**Table of work function, surface energy and mean nearest-neighbour distance for films with (100) faces that contain phosphorus**

This entry recorded the work function, surface energy and mean nearest-neighbour distance of 15 films with (100) faces that contain phosphorus. All values were calculated at the PBEsol level with GPAW.

| crystal | crystal structure | film | work function (eV) | surface energy (J/m²) | mean nearest-neighbour distance (Å) |
|---|---|---|---|---|---|
| CsMnP(100) | P4/nmm | 9.5 Å | 2.2 | 0.6 | 2.616 |
| SnP(100) | I4mm | 9.5 Å | 4.9 | 0.8 | 2.600 |
| AlIn4As3P2(100) | C2 | 4.7 Å | 4.3 | 0.9 | 2.518 |
| CeIr2P2(100) | P4/nmm | 6.2 Å | 4.0 | 1.6 | 2.463 |
| NbP(100) | I4_1md | 10.0 Å | 4.6 | 3.0 | 2.463 |
| TaNbP2(100) | Imm2 | 5.0 Å | 4.6 | 3.0 | 2.441 |
| WP(100) | Pnma | 8.5 Å | 5.0 | 2.5 | 2.435 |
| Mo2AsP(100) | Pmn2_1 | 8.2 Å | 4.4 | 2.1 | 2.409 |
| ZrCuSiP(100) | P4/nmm | 3.6 Å | 4.6 | 1.8 | 2.370 |
| TaVP2(100) | Imm2 | 4.8 Å | 4.7 | 3.0 | 2.359 |
| RuAsP(100) | Pmn2_1 | 4.4 Å | 4.6 | 1.8 | 2.305 |
| MnP(100) | Pnma | 10.3 Å | 4.9 | 2.9 | 2.259 |
| NiSi2P3(100) | Imm2 | 10.5 Å | 5.3 | 1.0 | 2.217 |
| Al2BAsP2(100) | I-4m2 | 7.3 Å | 4.9 | 0.8 | 2.185 |
| Al2BP3(100) | I-4m2 | 5.4 Å | 5.3 | 1.1 | 2.170 |

The mean nearest-neighbour distance ranged from 2.170 Å for Al2BP3(100) to 2.616 Å for CsMnP(100). Crystals with a larger mean nearest-neighbour distance tended to have a smaller work function. The tendency did not hold for SnP(100) and Mo2AsP(100). With a larger mean nearest-neighbour distance (2.600 Å against 2.409 Å), SnP(100) nevertheless had the larger work function of the two (4.9 eV against 4.4 eV). With a mean nearest-neighbour distance of 2.616 Å, CsMnP(100) was close to SnP(100) (2.600 Å), but its work function of 2.2 eV differed clearly from the 4.9 eV of SnP(100).